Calculations with r2SCAN+D3(BJ) in the unnamed plane-wave code gave the mean nearest-neighbour distance, density, formation energy and band gap of 9 crystals that contain silver shown in the table.

```
crystal       structure  mean nearest-neighbour distance (Å)  density (g/cm³)  formation energy (eV/atom)  band gap (eV)
ThAg2            P6/mmm                               2.9492             11.1                      −0.148            0.0
ThLaAg4          P6/mmm                               2.9538              9.6                      −0.189            0.0
K3Ag3Bi2          P-6m2                               3.0429              5.9                      −0.015            0.0
ScAgO2           P4/mmm                               2.1664              5.5                      −1.823            0.0
Na2Al3AgO6         C2/c                               2.0246              4.7                      −2.573            2.8
Zn2AlAgSe2S2       Fmm2                               2.3431              4.7                      −0.865            2.1
Ag2C2SN2O            Pm                               1.4771              4.0                      −0.013            2.3
Al2CuAgS4         I-42m                               2.3009              3.8                      −0.953            1.9
AgC2N3             Cmcm                               1.3332              3.6                       0.362            3.2
```

Crystals with a larger mean nearest-neighbour distance tend to have a smaller band gap. One exception: mean nearest-neighbour distance is 2.3431 Å for Zn2AlAgSe2S2 and 2.1664 Å for ScAgO2, while band gap is 2.1 eV for Zn2AlAgSe2S2 and 0.0 eV for ScAgO2, so the band gap of Zn2AlAgSe2S2 is larger despite its larger mean nearest-neighbour distance. Of all entries, K3Ag3Bi2 has the largest mean nearest-neighbour distance, at 3.0429 Å, and AgC2N3 the smallest, at 1.3332 Å.